## The formation energy and mean nearest-neighbour distance of crystals that contain tungsten

With r2SCAN in VASP, the formation energy and mean nearest-neighbour distance were calculated for 12 crystals that contain tungsten. The results are listed in the table.

```
crystal    structure  formation energy (eV/atom)  mean nearest-neighbour distance (Å)
WMoN2           R-3m                       0.037                                2.170
W3Mo5N8         C2/m                      -0.424                                2.159
ScHfW2Mo2       Imm2                      -0.062                                2.823
NbGa2W5        P-4m2                      -0.032                                2.569
Re2WO9         P-3m1                      -1.856                                1.880
Na2WSnO6         R-3                      -2.170                                2.015
W2MoS9         P-3m1                      -0.046                                2.323
V2WCN2            Pm                      -0.687                                1.960
Nb3W2           Fmmm                      -0.025                                2.758
NiWPb2O6       Fm-3m                      -1.721                                2.115
RuW7           Im-3m                       0.093                                2.719
NbReW           Cmme                      -0.088                                2.715
```

When the crystals are compared, a larger mean nearest-neighbour distance is usually matched by a higher formation energy. ScHfW2Mo2 is an exception. Its mean nearest-neighbour distance is larger than that of WMoN2 (2.823 Å against 2.170 Å). Yet its formation energy, -0.062 eV/atom, is lower than that of WMoN2, 0.037 eV/atom.

Of these crystals, 3 contain oxygen. Their mean formation energy is -1.916 eV/atom. For the others, it is -0.137 eV/atom. Of all entries, the formation energy of RuW7 is highest (0.093 eV/atom). That of Na2WSnO6 is lowest (-2.170 eV/atom).